### Calculated Fermi velocity and density of states near the Fermi level of crystals that contain platinum

For 7 crystals that contain platinum, the Fermi velocity and density of states near the Fermi level were calculated with TASK using VASP 6.6.1, and the results are gathered in the following table. Structural relaxation had been performed earlier with r2SCAN, and the resulting crystal structures were used as they were. The mean atomic mass listed in the table is not a result of the calculations but follows directly from the chemical formula.

| crystal | mean Fermi velocity (×10⁵ m/s) | DOS within 0.2 eV of the Fermi level (states/eV per atom) | mean atomic mass (u) |
|---|---|---|---|
| GaFe2Pt (F-43m) | 4.307 | 0.599 | 94.1 |
| Fe2PtPb (F-43m) | 5.260 | 0.446 | 128.5 |
| Fe2PtSn (F-43m) | 5.916 | 0.393 | 106.4 |
| Pt2Sn (I4/mmm) | 11.556 | 0.314 | 169.6 |
| Fe2PtSi (F-43m) | 6.407 | 0.294 | 83.7 |
| Pt2Ge (I4/mmm) | 11.706 | 0.236 | 154.3 |
| Pt2Si (I4/mmm) | 12.178 | 0.218 | 139.4 |

Broadly speaking, the density of states near the Fermi level falls as the Fermi velocity rises in this set, so that crystals with a higher Fermi velocity mostly show a lower density of states near the Fermi level. Pt2Sn runs against this tendency: its Fermi velocity of 11.556 ×10⁵ m/s is higher than that of Fe2PtSi (6.407 ×10⁵ m/s), yet its density of states near the Fermi level, 0.314 states/eV per atom, is higher than the 0.294 states/eV per atom found for Fe2PtSi. The mean density of states near the Fermi level is 0.433 states/eV per atom among the 4 crystals that contain iron and 0.256 states/eV per atom among those that do not. Each step down the group in the series Pt2Si 0.218 states/eV per atom, Pt2Ge 0.236 states/eV per atom, Pt2Sn 0.314 states/eV per atom brings an increase in the density of states near the Fermi level.